## Calculated distance to the site's neighbours and substitution energy of indium-doped crystals that contain tin

The distance to the site's neighbours and substitution energy of 9 indium-doped crystals that contain tin have been calculated with PBEsol, using the unnamed plane-wave code. The results are collected in the following table.

| crystal | crystal structure | defect | mean distance to neighbours (Å) | substitution energy (eV) |
|---|---|---|---|---|
| AgSn2 | fluorite | In-doped, cell of 24 atoms | 2.8875 | −0.056 |
| GeSn | zinc blende | In-doped, cell of 32 atoms | 2.6218 | 0.268 |
| Si5Ge6Sn | P3m1 | In-doped, cell of 48 atoms | 2.5602 | 0.090 |
| Si3SnO8 | Immm | In-doped, cell of 48 atoms | 2.0496 | 2.414 |
| ZrSnSe4 | – | In-doped, sheet, cell of 36 atoms | 2.7671 | 0.244 |
| Si4SnC5 | R3m | In-doped, cell of 40 atoms | 2.1309 | 3.589 |
| MoSiSn | P3_212 | In-doped, cell of 27 atoms | 2.7985 | 0.120 |
| Si3Ge3Sn2 | P3m1 | In-doped, cell of 32 atoms | 2.6889 | 0.637 |
| Cu5Au3Sn8 | P2/m | In-doped, cell of 32 atoms | 2.7742 | −0.006 |

Crystals with a larger distance to the site's neighbours tend to have a lower substitution energy. This tendency is not followed by In-doped ZrSnSe4 and In-doped Si5Ge6Sn. Although In-doped ZrSnSe4 has the larger distance to the site's neighbours (2.7671 Å, compared with 2.5602 Å for In-doped Si5Ge6Sn), its substitution energy of 0.244 eV is higher than the 0.090 eV of In-doped Si5Ge6Sn.

For the 5 entries that contain silicon, the mean distance to the site's neighbours comes to 2.4456 Å. The other entries give a mean of 2.7626 Å. The largest distance to the site's neighbours in the table is found for In-doped AgSn2 (2.8875 Å), the smallest for In-doped Si3SnO8 (2.0496 Å).

Neutral defects are considered throughout, with energies referred to the pure elements as the source and sink of the exchanged atoms.